**Substitution energy, gap between filled and empty levels and change in volume per atom across silicon-doped crystals that contain sulfur**

The table lists the substitution energy, gap between filled and empty levels and change in volume per atom of 7 silicon-doped crystals that contain sulfur, calculated with r2SCAN+rVV10 in the unnamed plane-wave code.

```
crystal	crystal structure	defect	substitution energy (eV)	gap between filled and empty levels (eV)	change in volume (%)
CdS	zinc blende	Si-doped, cell of 32 atoms	2.79	0.7	0.243
ZnCu2GeS4	I-42m	Si-doped, cell of 40 atoms	-0.90	0.9	-0.662
PdGeS3	C2/m	Si-doped, cell of 30 atoms	-0.99	1.3	-0.502
CuIrGeS4	Imma	Si-doped, cell of 28 atoms	-0.86	0.8	-1.093
InS	Pnnm	Si-doped, cell of 32 atoms	3.35	1.4	4.744
ZnS	R3m	Si-doped, cell of 30 atoms	3.30	1.5	0.550
GaS	P6_3/mmc	Si-doped, cell of 32 atoms	1.97	0.0	-0.705
```

Of all entries, Si-doped ZnS has the largest gap between filled and empty levels, at 1.5 eV, and Si-doped GaS the smallest, at 0.0 eV. Crystals with a larger gap between filled and empty levels tend to have a larger change in volume per atom as well. Compare Si-doped ZnCu2GeS4 and Si-doped CdS: Si-doped ZnCu2GeS4 has the larger gap between filled and empty levels, 0.9 eV against 0.7 eV, yet its change in volume per atom of -0.662 % is smaller than the 0.243 % found for Si-doped CdS.

For the defect energies, atoms are exchanged with the pure elements, and every defect is neutral.